Calculated effective electron mass, effective hole mass, minimum direct gap and formation energy of crystals of four elements

We calculated the effective electron mass, effective hole mass, minimum direct gap and formation energy of 15 crystals of four elements with WC, using SIESTA, and list them in the following table.

\begin{tabular}{lrrrrr}
\hline
crystal & structure & electron mass (mₑ) & hole mass (mₑ) & minimum direct gap (eV) & formation energy (eV/atom) \\
\hline
AlGaAu2S4 & I-4 & 0.102 & 0.273 & 0.49 & -0.4822 \\
Cd7Te5SeS & Cm & 0.060 & 0.146 & 0.52 & -0.3355 \\
Zn4Hg4Se3S5 & Cm & 0.074 & 0.222 & 0.62 & -0.5569 \\
Al7Sb2As2P3 & R3m & 0.342 & 0.262 & 0.68 & -0.3769 \\
Na2Mg2CS & P4mm & 0.162 & 0.927 & 0.81 & -0.2595 \\
RbLiCu2Te2 & P-3m1 & 0.124 & 0.245 & 0.89 & -0.5362 \\
KLiCu2Te2 & P-3m1 & 0.130 & 0.249 & 1.02 & -0.5321 \\
ScGa2InS6 & R3 & 0.388 & 0.895 & 1.29 & -0.9595 \\
Ba2TiPbO6 & Fm-3m & 0.358 & 1.179 & 1.31 & -2.6671 \\
ScAlIn2O6 & C2/m & 0.299 & 1.289 & 1.49 & -2.4620 \\
Li2HgSiSe4 & I-42m & 0.158 & 1.259 & 1.49 & -0.7723 \\
ScAlGa2O6 & C2/m & 0.339 & 1.095 & 1.66 & -2.5455 \\
NaSbSeO & R3m & 0.300 & 1.146 & 1.78 & -0.9370 \\
Zr2TiSiO8 & I-4 & 2.132 & 2.241 & 3.37 & -3.3283 \\
Al2GaB3N6 & P3m1 & 0.592 & 0.716 & 3.66 & -1.1142 \\
\hline
\end{tabular}

Values of formation energy range from -3.3283 eV/atom for Zr2TiSiO8 to -0.2595 eV/atom for Na2Mg2CS. The minimum direct gap is usually smaller where the formation energy is higher. The trend does not hold for NaSbSeO and Ba2TiPbO6, among others: NaSbSeO has the higher formation energy of the two (-0.9370 eV/atom against -2.6671 eV/atom) but a larger minimum direct gap (1.78 eV against 1.31 eV). For the 5 crystals that contain oxygen, the mean formation energy comes to -2.3880 eV/atom. The other crystals average -0.5925 eV/atom.